# Volume per atom and density of crystals that contain cadmium

PBE+D4 calculations performed in the unnamed code provide the volume per atom and density of the 7 crystals that contain cadmium collected here. The mean atomic mass is not a result of the calculations but follows directly from the chemical formula.

| crystal | structure | volume per atom (Å³) | density (g/cm³) | mean atomic mass (u) |
|---|---|---|---|---|
| CdF2 | fluorite | 13.4 | 6.19 | 50.14 |
| CdO | rock salt | 13.2 | 8.08 | 64.20 |
| CdS | wurtzite | 25.1 | 4.78 | 72.23 |
| CdSe | wurtzite | 28.6 | 5.56 | 95.69 |
| CdSe | zinc blende | 28.6 | 5.56 | 95.69 |
| CdSe | rock salt | 22.6 | 7.02 | 95.69 |
| CdTe | zinc blende | 34.6 | 5.76 | 120.00 |

Among these crystals, CdTe has the largest volume per atom (34.6 Å³) and CdO the smallest volume per atom (13.2 Å³). A larger volume per atom is, for most entries, accompanied by a higher mean atomic mass. Compared with CdO, CdF2 combines a larger volume per atom (13.4 Å³ versus 13.2 Å³) with a lower mean atomic mass (50.14 u versus 64.20 u), contrary to the tendency stated above.